### Table of elastic constant C13 and Poisson's ratio for crystals that contain tellurium

We calculated the elastic constant C13 and Poisson's ratio of 12 crystals that contain tellurium with PBEsol, using Quantum ESPRESSO 7.5, and collected the results in this table.

| crystal | structure | C13 (GPa) | Poisson's ratio |
|---|---|---|---|
| HgZnTe2 | P-4m2 | 39 | 0.3315 |
| NbCu3Te3Se | R3m | 21 | 0.2400 |
| BeTe | wurtzite | 24 | 0.2247 |
| HgCdTe2 | R3m | 29 | 0.3519 |
| Zn2CdTe3 | P3m1 | 30 | 0.3185 |
| Cd2HgTeS2 | P3m1 | 36 | 0.3711 |
| Sr2CaTe3 | P-3m1 | 27 | 0.2453 |
| YTlTe2 | R-3m | 27 | 0.2487 |
| Cd3Te2S | P3m1 | 32 | 0.3561 |
| ZnHgTeSe | R3m | 35 | 0.3470 |
| Li5GaTeN2 | P4/mmm | 22 | 0.2547 |
| Mg3TeSeS | P3m1 | 31 | 0.3560 |

Crystals with a higher elastic constant C13 tend to have a higher Poisson's ratio as well. HgZnTe2 doesn't follow this tendency: its elastic constant C13 is higher than that of Cd3Te2S (39 GPa against 32 GPa), yet its Poisson's ratio is lower (0.3315 against 0.3561).

The mean Poisson's ratio is 0.3611 across the 3 crystals that contain sulfur, compared with 0.2847 across the others. Cd2HgTeS2 comes out on top for Poisson's ratio with 0.3711, while BeTe sits at the bottom with 0.2247.

Whether every one of these crystals can be made is not something these calculations show. A few exist only on paper.